We calculated the minimum direct gap and formation energy of 12 crystals of four elements with PBE, using Quantum ESPRESSO. The results are given in the table.

\begin{tabular}{lrr}
\hline
crystal & minimum direct gap (eV) & formation energy (eV/atom) \\
\hline
Na2LiCo3O6 (C2/m) & 1.0 & -1.351 \\
AlGa2In3N6 (P3m1) & 0.3 & -0.251 \\
Cs2SnI3Cl3 (R3m) & 1.0 & -1.297 \\
NaCuBrCl (R3m) & 1.2 & -0.936 \\
GeSnTeSe (R3m) & 0.4 & -0.258 \\
Sc2AlGaSe6 (R3) & 1.3 & -1.135 \\
Y2AlGaO6 (R3) & 3.6 & -2.811 \\
Sc2TiGeO7 (Cmc2\_1) & 3.3 & -2.713 \\
Zr2CuSbO6 (P4/mmm) & 0.7 & -1.966 \\
CsPbIBr2 (P4/mmm) & 1.6 & -1.307 \\
Li3Al2GaO6 (P31m) & 1.4 & -2.261 \\
ScAl2GaN4 (P4mm) & 0.8 & -0.998 \\
\hline
\end{tabular}

The formation energy tends to be lower in crystals whose minimum direct gap is larger. For NaCuBrCl and Zr2CuSbO6 the order is not as expected. NaCuBrCl has a larger minimum direct gap (1.2 eV against 0.7 eV) and a higher formation energy (-0.936 eV/atom against -1.966 eV/atom). Sc2AlGaSe6 and Na2LiCo3O6 likewise depart from the trend. Of the two, Sc2AlGaSe6 has the larger minimum direct gap (1.3 eV and 1.0 eV). The formation energy of Sc2AlGaSe6 (-1.135 eV/atom) is nonetheless higher than that of Na2LiCo3O6 (-1.351 eV/atom). The formation energy is highest for AlGa2In3N6 and lowest for Y2AlGaO6.